Overview of maximum atomic spin moments for crystals that contain oxygen

For 14 crystals that contain oxygen we calculated the maximum atomic spin moments with PBE in GPAW 26.7.0, and the results are in the table below. We relaxed the structures with PBEsol first and then ran the calculations on them. Unlike the other columns, the mean atomic mass needs no calculation beyond the formula.

| crystal | mean atomic mass (u) | max. spin moment of an atom (μB) |
|---|---|---|
| Li2CoNiO4 (Imma) | 24 | 0.85 |
| Cs2NiO2 (I4/mmm) | 71 | 1.25 |
| Ba4TaNbRu2O12 (I4/mmm) | 61 | 0.77 |
| HfTiTa2O8 (I4/mmm) | 60 | 0.81 |
| CaRuO3 (cubic perovskite) | 38 | 1.28 |
| CdFeO2 (P4/mmm) | 50 | 3.53 |
| Fe3O4 (Fd-3m) | 33 | 3.31 |
| Na4IrRuO6 (C2) | 40 | 1.51 |
| TiVO4 (I-4m2) | 27 | 0.93 |
| Sr2NiMoO6 (Fm-3m) | 43 | 1.60 |
| MoO2 (P4_2/mnm) | 43 | 1.72 |
| Ni2P2O7 (P2_1/c) | 26 | 1.66 |
| MnO2 (Pnma) | 29 | 2.74 |
| Ba2YRuO6 (Fm-3m) | 56 | 1.95 |

Of all crystals in the table, CdFeO2 has the largest maximum atomic spin moment (3.53 μB) and Ba4TaNbRu2O12 the smallest maximum atomic spin moment (0.77 μB). Sorting by maximum atomic spin moment does not bring the mean atomic mass into any recognisable order.